## Crystals of space group P-43m that contain nitrogen: elastic constant C44, lattice parameter a and bulk modulus

Listed below are 14 crystals of space group P-43m that contain nitrogen together with their elastic constant C44, lattice parameter a and bulk modulus, each obtained from a PET-OMat-S calculation in UPET.

| crystal | C44 (GPa) | a (Å) | bulk modulus (GPa) |
|---|---|---|---|
| B4PN3 | 284 | 3.89 | 281.0 |
| Al3BN4 | 212 | 4.22 | 218.5 |
| Ga3AlN4 | 153 | 4.51 | 173.0 |
| Al4PN3 | 110 | 4.68 | 154.7 |
| AlIn3N4 | 97 | 4.88 | 134.7 |
| GaIn3N4 | 92 | 4.92 | 128.3 |
| Mg4MoN4 | 74 | 4.87 | 129.4 |
| Mg4VN4 | 70 | 4.82 | 126.2 |
| Sc3GaN4 | 68 | 4.81 | 143.8 |
| Mg4OsN4 | 60 | 4.86 | 127.7 |
| Co4OsN4 | 51 | 4.51 | 245.9 |
| Cu4SnN4 | 51 | 4.78 | 141.5 |
| Y3GaN4 | 44 | 5.10 | 109.8 |
| Mg4MnN4 | 38 | 4.83 | 113.6 |

The highest bulk modulus in the table belongs to B4PN3 (281.0 GPa). The lowest bulk modulus belongs to Y3GaN4 (109.8 GPa). Crystals with a larger lattice parameter a tend, on the whole, to have a lower bulk modulus. One departure from the trend involves AlIn3N4 and Mg4VN4. The lattice parameter a is 4.88 Å for AlIn3N4 and 4.82 Å for Mg4VN4, whereas the bulk modulus is 134.7 GPa and 126.2 GPa respectively, so the bulk modulus of AlIn3N4 is higher despite its larger lattice parameter a. Averaged over the 4 crystals that contain magnesium, the bulk modulus is 124.2 GPa. For the remaining crystals the average is 173.1 GPa.